Below you'll find band gaps for 12 crystals that contain nitrogen. These are calculated values. I used Quantum ESPRESSO with HSE06. I didn't relax the structures with the method used here. They had been relaxed with PBE beforehand. The mean atomic mass is not a result of the runs. It comes from the formula.

| crystal | structure | mean atomic mass (u) | band gap (eV) |
|---|---|---|---|
| Y2PN | P4/mmm | 55.7 | 0.000 |
| ScN | rock salt | 29.5 | 0.905 |
| YScN2 | P4/mmm | 40.5 | 0.977 |
| YN | rock salt | 51.5 | 1.076 |
| LuN | rock salt | 94.5 | 1.145 |
| YAlN2 | P4/mmm | 36.0 | 1.286 |
| B2PN | P-4m2 | 16.7 | 1.419 |
| Y2ScAlN4 | I4/mmm | 38.2 | 1.487 |
| ScAlN2 | P4/mmm | 25.0 | 1.825 |
| AlN | wurtzite | 20.5 | 5.359 |
| AlN | rock salt | 20.5 | 5.826 |
| BN | zinc blende | 12.4 | 5.902 |

The band gap ranges from 0.000 eV for Y2PN to 5.902 eV for BN. There is a rough inverse trend. A higher mean atomic mass mostly comes with a smaller band gap. The trend breaks for LuN and ScN. Their mean atomic masses are 94.5 u and 29.5 u, their band gaps 1.145 eV and 0.905 eV. So LuN has the higher mean atomic mass but a larger band gap. There is a further exception in ScAlN2 and B2PN. ScAlN2 has the higher mean atomic mass (25.0 u against 16.7 u), but its band gap of 1.825 eV is larger than the 1.419 eV of B2PN. The mean band gap is 0.965 eV for the 5 crystals that contain yttrium. For all others it is 3.197 eV.